Calculations with PBEsol in Quantum ESPRESSO 7.5 provide the heat capacity at 300 K and minimum optical phonon frequency of the 9 elemental crystals gathered in the table below.

```
crystal,isobaric heat capacity at 300 K (J/(K·mol of atoms)),min. optical phonon at Γ (cm⁻¹)
Te (P3_121),25,78
Hf (hcp),25,80
Tc (hcp),25,59
Be (hcp),16,474
Pd (hcp),26,73
Sr (hcp),26,41
Ba (hcp),26,26
Na (hcp),26,52
Sc (hcp),25,137
```

The minimum optical phonon frequency and the heat capacity at 300 K tend to run in opposite directions: where the minimum optical phonon frequency is higher, the heat capacity at 300 K is mostly lower. A departure from this tendency is seen for Pd and Tc. Of the two, Pd has the higher minimum optical phonon frequency, 73 cm⁻¹ compared with 59 cm⁻¹, whereas its heat capacity at 300 K, 26 J/(K·mol of atoms), is higher than the 25 J/(K·mol of atoms) of Tc. Of the crystals listed, Be has the highest minimum optical phonon frequency, 474 cm⁻¹, and Ba the lowest, at 26 cm⁻¹.